**Calculation of mean nearest-neighbour distance and formation energy for crystals that contain tin**

The table lists the mean nearest-neighbour distance and formation energy of 11 crystals that contain tin, as calculated at the MACE-MPA-0 level with MACE 0.3.16.

| crystal | structure | mean nearest-neighbour distance (Å) | formation energy (eV/atom) |
|---|---|---|---|
| SrZrHfSnO6 | R3m | 2.131 | -3.033 |
| GeSnO4 | F-43m | 1.775 | -1.509 |
| KAlSn2O6 | P4/mmm | 2.166 | -1.470 |
| Mg4Si2GeSnN8 | P1 | 1.883 | -0.862 |
| CdCu2SnS4 | I-42m | 2.376 | -0.419 |
| Ti2Sn | P6_3/mmc | 2.760 | -0.342 |
| Au2HgSnSe4 | I-42m | 2.642 | -0.151 |
| V2CoNi3Sn2 | Pn-3m | 2.615 | -0.093 |
| CdSnSb2 | I-42d | 2.857 | -0.037 |
| Si10GeSn | Cm | 2.383 | 0.052 |
| NbGe2Sn | P-4m2 | 2.592 | 0.472 |

The formation energy and the mean nearest-neighbour distance are found to rise together in most cases. Not every pair fits. For Si10GeSn the formation energy is 0.052 eV/atom and the mean nearest-neighbour distance is 2.383 Å. For Ti2Sn they are -0.342 eV/atom and 2.760 Å. The mean nearest-neighbour distance of Si10GeSn is smaller, although its formation energy is higher. The largest mean nearest-neighbour distance in the table is found for CdSnSb2 (2.857 Å), and the smallest for GeSnO4 (1.775 Å).